### Calculated band gap and effective hole mass of crystals that contain calcium

Collected here are the band gap and effective hole mass of 6 crystals that contain calcium, as obtained from LDA calculations in SIESTA 5.4.2. All calculations start from structures relaxed earlier with r2SCAN. Unlike the other columns, the mean atomic mass is not calculated but follows directly from the formula.

\begin{tabular}{lrrrr}
\hline
crystal & structure & band gap (eV) & hole mass (mₑ) & mean atomic mass (u) \\
\hline
SrCaC2O6 & Pmc2\_1 & 4.66 & 3.8 & 24.77 \\
CaMg4PbS6O24 & P-3 & 4.84 & 4.5 & 25.58 \\
CaZrO3 & P4mm & 3.23 & 1.6 & 35.86 \\
CaZn2O3 & P3m1 & 1.03 & 1.1 & 36.47 \\
CaHf2PbO6 & Amm2 & 3.22 & 0.6 & 70.03 \\
Sr2Ca2BiSbO & I4mm & 0.86 & 0.2 & 86.02 \\
\hline
\end{tabular}

With 4.5 mₑ, CaMg4PbS6O24 shows the largest effective hole mass of the set, whereas Sr2Ca2BiSbO, at 0.2 mₑ, shows the smallest effective hole mass. A tendency can be seen for the band gap to be larger in crystals whose effective hole mass is larger. Compared with CaHf2PbO6, CaZn2O3 has the larger effective hole mass (1.1 mₑ against 0.6 mₑ). Even so, its band gap is smaller: 1.03 eV against 3.22 eV.